**Results for sheets that contain tellurium (ionisation energy, minimum direct gap and electron affinity)**

The table lists 10 sheets that contain tellurium with their ionisation energy, minimum direct gap and electron affinity. Every value comes from my r2SCAN+rVV10 calculations in VASP. The structures themselves come from an earlier relaxation with PBE+D3(BJ).

| crystal | form | ionisation energy (eV) | minimum direct gap (eV) | electron affinity (eV) |
|---|---|---|---|---|
| Bi2TeSe2 | single layer | 6.19 | 1.70 | 4.67 |
| Sb2TeSe2 | single layer | 5.60 | 1.13 | 4.52 |
| Sc2Te3 | single layer | 5.53 | 1.31 | 4.83 |
| Bi2Te2S | 2 layers | 5.28 | 0.80 | 4.51 |
| BiSb3Te5Se | single layer | 5.12 | 1.10 | 4.25 |
| InTe | 3 layers | 5.11 | 1.22 | 4.18 |
| MoTe2 | turned 180°, Te over Te | 5.02 | 1.29 | 3.87 |
| Sb4Te3S3 | 2 layers | 5.01 | 0.42 | 4.59 |
| As2Te3 | 3 layers | 4.88 | 0.60 | 4.30 |
| Sb2Te2O | 2 layers | 4.68 | 0.53 | 4.16 |

Where the ionisation energy is higher, the minimum direct gap is mostly larger as well. Compare Bi2Te2S with MoTe2. The ionisation energy of Bi2Te2S is 5.28 eV, that of MoTe2 5.02 eV, but the minimum direct gap of Bi2Te2S, 0.80 eV, is smaller than that of MoTe2, 1.29 eV. The minimum direct gap ranges from 0.42 eV for Sb4Te3S3 up to 1.70 eV for Bi2TeSe2. Among the 3 crystals that contain selenium, the mean minimum direct gap is 1.31 eV, compared with 0.88 eV for the remaining ones.